The table below contains 11 germanium vacancies, together with their maximum shift of a host atom and outward shift of the neighbours as calculated in LAMMPS with Tersoff.

\begin{tabular}{lrrrr}
\hline
crystal & crystal structure & defect & max. shift of a host atom (Å) & mean outward shift of neighbours (Å) \\
\hline
SiGe6 & R-3m & Ge vacancy (site 5 of 6), cell of 55 atoms & 2.571 & -0.64 \\
Si3Ge2 & C2/m & Ge vacancy (next to 1 Ge and 3 Si), cell of 29 atoms & 0.596 & -0.15 \\
Si5Ge7 & Pm & Ge vacancy (site 5 of 7), cell of 23 atoms & 0.264 & 0.14 \\
Ge & R-3m & Ge vacancy, +1.6\% biaxial strain in the (111) plane, cell of 31 atoms & 0.231 & 0.21 \\
Si9Ge & I-4 & Ge vacancy, cell of 39 atoms & 0.213 & 0.21 \\
SiGe & R3m & Ge vacancy (next to 1 Ge and 3 Si), +0.5\% biaxial strain in the (0001) plane, cell of 31 atoms & 0.208 & 0.18 \\
Si3Ge5 & Pmm2 & Ge vacancy (next to 1 Ge and 3 Si), cell of 31 atoms & 0.187 & 0.16 \\
SiGe3 & C2/m & Ge vacancy (site 6 of 6), cell of 31 atoms & 0.164 & 0.10 \\
Si7Ge9 & Pm & Ge vacancy (site 8 of 9), cell of 31 atoms & 0.145 & 0.09 \\
Si5Ge3 & P3m1 & Ge vacancy (site 3 of 3), cell of 31 atoms & 0.128 & 0.13 \\
SiGe7 & Cm & Ge vacancy (site 5 of 7), cell of 31 atoms & 0.120 & 0.09 \\
\hline
\end{tabular}

The maximum shift of a host atom and the outward shift of the neighbours show no clear relation in this table. The largest maximum shift of a host atom in the table belongs to the Ge vacancy in SiGe6, at 2.571 Å, and the smallest to the Ge vacancy in SiGe7, at 0.120 Å.